Table of bulk modulus and transverse speed of sound for crystals of space group Pm

We calculated the bulk modulus and transverse speed of sound of 9 crystals of space group Pm with GFN1-xTB as implemented in tblite, and the values are collected in the table.

| crystal | bulk modulus (GPa) | transverse speed of sound (km/s) |
|---|---|---|
| In2AsP | 60.0 | 1.92 |
| AlGa5As5N | 60.8 | 2.47 |
| SiGe4Sn2Pb | 60.8 | 1.95 |
| AlGaAsP | 64.3 | 2.98 |
| ScAl4Ga2InP8 | 68.5 | 2.93 |
| Al2AsP | 68.9 | 3.28 |
| Si6SnC | 97.3 | 3.70 |
| ZrSi5N8 | 153.2 | 3.93 |
| Si7SnC8 | 198.1 | 5.81 |

A tendency was seen for the transverse speed of sound to be higher in crystals with a higher bulk modulus. An exception was ScAl4Ga2InP8, whose bulk modulus of 68.5 GPa exceeded the 64.3 GPa of AlGaAsP, while its transverse speed of sound of 2.93 km/s was lower than the 2.98 km/s of AlGaAsP.